Calculated formation energy, density and mean nearest-neighbour distance for crystals of space group C222_1

Listed below are 13 crystals of space group C222_1 together with their formation energy, density and mean nearest-neighbour distance, as obtained from calculations with MACE-MPA-0 in MACE 0.3.16. Mean atomic masses are also listed. They follow from the formula of each crystal rather than from the calculations.

| crystal | formation energy (eV/atom) | mean atomic mass (u) | density (g/cm³) | mean nearest-neighbour distance (Å) |
|---|---|---|---|---|
| In3As2P | -0.246 | 87.5 | 5.092 | 2.616 |
| GeSn3C2 | 0.621 | 75.5 | 6.243 | 2.294 |
| Ga2InP3 | -0.347 | 57.9 | 4.216 | 2.429 |
| Ga3AsP2 | -0.408 | 57.7 | 4.404 | 2.399 |
| Ti2SiGe3 | -0.447 | 57.0 | 6.087 | 2.607 |
| Y3TaO7 | -3.564 | 50.9 | 6.168 | 2.111 |
| SnO2 | -1.463 | 50.2 | 3.579 | 1.954 |
| NaLiAl2Se4 | -1.039 | 50.0 | 3.193 | 2.472 |
| AlGa2P3 | -0.496 | 43.2 | 3.442 | 2.382 |
| GeO2 | -1.773 | 34.9 | 3.350 | 1.753 |
| Si3GeC2 | 0.168 | 30.2 | 3.718 | 2.000 |
| SiO2 | -2.981 | 20.0 | 2.105 | 1.620 |
| CO2 | -0.927 | 14.7 | 2.928 | 1.400 |

Among the entries, In3As2P has the largest mean nearest-neighbour distance, at 2.616 Å, and CO2 has the smallest mean nearest-neighbour distance, at 1.400 Å. Ordering the crystals by mean atomic mass shows that the mean nearest-neighbour distance mostly follows. Those with a higher mean atomic mass usually have a larger mean nearest-neighbour distance.

The trend does not hold for all pairs. The mean atomic mass of GeSn3C2 is higher than that of NaLiAl2Se4 (75.5 u against 50.0 u), but its mean nearest-neighbour distance is smaller (2.294 Å against 2.472 Å). A similar mean atomic mass does not imply a similar mean nearest-neighbour distance. For SnO2 and NaLiAl2Se4, the mean atomic mass is 50.2 u and 50.0 u, respectively, while the mean nearest-neighbour distance is 1.954 Å and 2.472 Å.